The table lists 12 crystals of space group R-3m with their density, volume per atom, elastic constant C11 and elastic constant C13. All values were calculated with MACE-MPA-0 in MACE 0.3.16.

\begin{tabular}{lrrrr}
\hline
crystal & density (g/cm³) & volume per atom (Å³) & C11 (GPa) & C13 (GPa) \\
\hline
NbSiO4 & 5.50 & 9.3 & 214.2 & 245 \\
TiMo3N4 & 7.93 & 10.3 & 440.8 & 216 \\
RuMoN2 & 9.28 & 10.1 & 221.7 & 194 \\
CoPtSi4 & 6.94 & 14.6 & 215.8 & 142 \\
InFe2Co4Sb & 9.14 & 13.3 & 301.4 & 106 \\
CoNiCu2 & 8.94 & 11.4 & 304.8 & 81 \\
Ba3Ta2O8 & 6.25 & 18.4 & 84.9 & 57 \\
Cu3Ag3Sn2 & 9.14 & 17.1 & 113.9 & 54 \\
ScAgS2 & 4.57 & 19.7 & 119.8 & 50 \\
Al5In2 & 4.41 & 19.6 & 61.2 & 50 \\
LuYHg6 & 13.03 & 23.4 & 81.0 & 42 \\
LaNd & 6.49 & 36.2 & 56.5 & 11 \\
\hline
\end{tabular}

The largest value of the elastic constant C11 is 440.8 GPa, for TiMo3N4. The smallest is 56.5 GPa, for LaNd. Crystals with a larger volume per atom mostly have a lower elastic constant C11. This is a tendency, and exceptions occur. Against the trend, the elastic constant C11 of InFe2Co4Sb is higher than that of NbSiO4, at 301.4 GPa against 214.2 GPa. This holds although the volume per atom of InFe2Co4Sb is larger, at 13.3 Å³ against 9.3 Å³. For the 3 crystals that contain cobalt, the elastic constant C11 averages 274.0 GPa. For all others it averages 154.9 GPa. The volume per atom is almost equal for TiMo3N4 (10.3 Å³) and RuMoN2 (10.1 Å³). The elastic constant C11 is 440.8 GPa for TiMo3N4 and 221.7 GPa for RuMoN2.